Films with (100) faces: calculated electron affinity, ionisation energy and minimum direct gap

The table lists the electron affinity, ionisation energy and minimum direct gap of 10 films with (100) faces, calculated with PBEsol in CP2K. The geometries were taken from an earlier relaxation with r2SCAN.

| crystal | crystal structure | film | electron affinity (eV) | ionisation energy (eV) | minimum direct gap (eV) |
|---|---|---|---|---|---|
| GaInAs2(100) | Pmn2_1 | 16.5 Å | 4.280 | 4.9 | 0.59 |
| Ga2AsN(100) | Pmn2_1 | 5.4 Å | 4.201 | 5.1 | 1.21 |
| Al2B3As5(100) | C2 | 4.1 Å | 4.177 | 4.5 | 0.62 |
| MgTaNbO6(100) | P-42_1m | 7.1 Å | 5.234 | 8.0 | 2.83 |
| Li2CN2(100) | I4/mmm | 7.3 Å | 1.326 | 5.0 | 3.73 |
| LaCuSeO(100) | P4/nmm | 4.0 Å | 2.847 | 4.0 | 1.15 |
| Al2InSb3(100) | I-4m2 | 8.9 Å | 4.064 | 4.7 | 0.96 |
| KLaTiO4(100) | P4/nmm | 3.8 Å | 1.648 | 5.4 | 3.74 |
| Ga3As2P(100) | I-4m2 | 4.0 Å | 3.760 | 5.3 | 1.53 |
| Li2MgZrO4(100) | I-4m2 | 6.3 Å | 2.332 | 5.3 | 2.93 |

MgTaNbO6(100) shows the highest ionisation energy in the table, 8.0 eV, while LaCuSeO(100) shows the lowest, 4.0 eV. The ionisation energy and the minimum direct gap tend to rise together: a higher ionisation energy usually comes with a larger minimum direct gap. GaInAs2(100) and LaCuSeO(100) run against this tendency. The ionisation energy is 4.9 eV for GaInAs2(100) and 4.0 eV for LaCuSeO(100), but the minimum direct gap of GaInAs2(100), 0.59 eV, is smaller than that of LaCuSeO(100), 1.15 eV. The ionisation energy hardly distinguishes KLaTiO4(100) from Ga3As2P(100), at 5.4 eV and 5.3 eV. The minimum direct gap, at 3.74 eV and 1.53 eV, does.